**Crystals that contain hafnium: density and volume per atom**

Take 7 crystals that contain hafnium. Their density and volume per atom were worked out with PBE in VASP, and that is what the table shows. Unlike the other columns, the mean atomic mass follows from the formula alone.

| crystal | structure | mean atomic mass (u) | density (g/cm³) | volume per atom (Å³) |
|---|---|---|---|---|
| Hf2Mo5N7 | C2/m | 66.8 | 10.23 | 10.836 |
| ZrHfN2 | P-3m1 | 74.4 | 10.38 | 11.909 |
| ZrHfN2 | P3m1 | 74.4 | 10.38 | 11.909 |
| Hf3NbC4 | Pm-3m | 84.6 | 11.53 | 12.178 |
| HfTa2VSi4 | Pmm2 | 88.0 | 9.21 | 15.861 |
| ZrHfTi2Ge4 | Pmm2 | 82.0 | 7.66 | 17.766 |
| Hf2Ga | I4/mcm | 142.2 | 11.92 | 19.822 |

Hf2Ga comes out with the largest volume per atom in the table, 19.822 Å³, while Hf2Mo5N7 has the smallest, 10.836 Å³. The volume per atom and the mean atomic mass go the same way on the whole, in that the larger the one, the higher the other, as a rule rather than without fail. Compare ZrHfTi2Ge4 with Hf3NbC4. The volume per atom is larger for ZrHfTi2Ge4 (17.766 Å³ against 12.178 Å³), but the mean atomic mass of ZrHfTi2Ge4 is lower (82.0 u against 84.6 u). Averaged over the 3 crystals that contain nitrogen, the volume per atom is 11.551 Å³. For the remaining ones it is 16.407 Å³. The volumes from PBE are usually a little larger than measured ones, and the densities correspondingly a little too low.